Using GPAW at the r2SCAN level, we obtain the electron affinity, band gap and ionisation energy of 17 films that contain indium, listed in the table.

```
crystal           crystal structure                    film  electron affinity (eV)  band gap (eV)  ionisation energy (eV)
Li2InSbSe4(100)               I-4m2                   5.6 Å                   4.111          0.938                     5.0
Al2In2BP5(010)                   Cm                   3.8 Å                   3.747          2.114                     5.9
AlIn2Sb2As(010)                Imm2                  13.2 Å                   3.984          0.810                     4.8
AlIn2Sb3(11-20)                P3m1                   6.8 Å                   4.508          0.444                     5.0
GaInS3(11-20)                   R3c                   9.5 Å                   5.301          1.485                     6.8
NbInO4(001)                    P2/c                  10.3 Å                   3.894          3.150                     7.0
In5Sb3P2(100)                  Imm2                   4.4 Å                   3.590          1.636                     5.2
In3AsPN(010)                     Cm                   8.1 Å                   4.245          1.081                     5.3
AlIn2SbP2(010)                 Imm2                   8.6 Å                   3.962          0.855                     4.8
InAlN2(001)                       –  8 Å, In at the surface                   1.468          0.326                     1.8
AlGaInAs3(11-20)               P3m1                   8.2 Å                   3.902          1.465                     5.4
In2O3(100)                     C2/m                  11.6 Å                   5.301          1.239                     6.5
AlInBSb3(010)                    Cm                   8.3 Å                   4.332          0.523                     4.9
AlInO3(11-20)                   R3c                   5.2 Å                   4.465          2.147                     6.6
Ga2InSb3(010)                  Imm2                   6.7 Å                   4.610          0.199                     4.8
In3AsP2(11-20)                 P3m1                   8.4 Å                   3.898          1.448                     5.3
Al2InSb3(11-20)                P3m1                   8.9 Å                   3.953          1.078                     5.0
```

The electron affinity does not follow the band gap in any clear way across these crystals.